## Silicon interstitials: calculated defect formation energy and maximum shift of a host atom

For 15 silicon interstitials, we calculated the defect formation energy and maximum shift of a host atom with PBEsol, using VASP, and the results are collected in the table below.

| crystal | crystal structure | defect | defect formation energy (eV) | max. shift of a host atom (Å) |
|---|---|---|---|---|
| SiC | Cmc2_1 | Si interstitial, +2% biaxial strain in the (11-20) plane, cell of 33 atoms | 8.919 | 0.20 |
| SiSn | P3m1 | Si interstitial, cell of 25 atoms | 2.759 | 1.49 |
| Co3NiSi8 | Cmmm | Si interstitial, cell of 25 atoms | 3.174 | 1.92 |
| Si4Ge5Sn | I-4m2 | Si interstitial, cell of 31 atoms | 3.221 | 0.17 |
| CoNi3Si8 | Cmmm | Si interstitial, cell of 25 atoms | 4.280 | 0.26 |
| MgSiAs2 | I-42d | Si interstitial, cell of 33 atoms | 2.671 | 0.69 |
| TaSiC2 | P3m1 | Si interstitial, cell of 37 atoms | 0.234 | 2.12 |
| Si4PbC5 | I-4 | Si interstitial, cell of 31 atoms | 7.468 | 0.98 |
| Pd2Si | I4/mmm | Si interstitial, +1.5% biaxial strain in the (001) plane, cell of 25 atoms | 0.973 | 0.06 |
| MgSiN2 | Pna2_1 | Si interstitial, cell of 33 atoms | 7.743 | 0.94 |
| Si13Sn | R3m | Si interstitial, cell of 43 atoms | 2.254 | 1.29 |
| Si | P6_3/mmc | Si interstitial, cell of 37 atoms | 2.846 | 0.09 |
| SiPb6O8 | P6_3mc | Si interstitial, cell of 31 atoms | -0.156 | 0.85 |
| Si2GeO6 | C2 | Si interstitial, cell of 37 atoms | 1.906 | 2.09 |
| Li2Si2O5 | Ccc2 | Si interstitial, cell of 37 atoms | 4.698 | 1.03 |

The highest defect formation energy in the table belongs to the Si interstitial in SiC (8.919 eV), and the lowest belongs to the Si interstitial in SiPb6O8 (-0.156 eV). The maximum shift of a host atom does not follow the defect formation energy in any evident way across this set. For the 3 crystals that contain carbon, the mean defect formation energy comes to 5.540 eV, against 3.031 eV for all others. All defects considered are neutral, with energies given for atoms exchanged with the pure elements.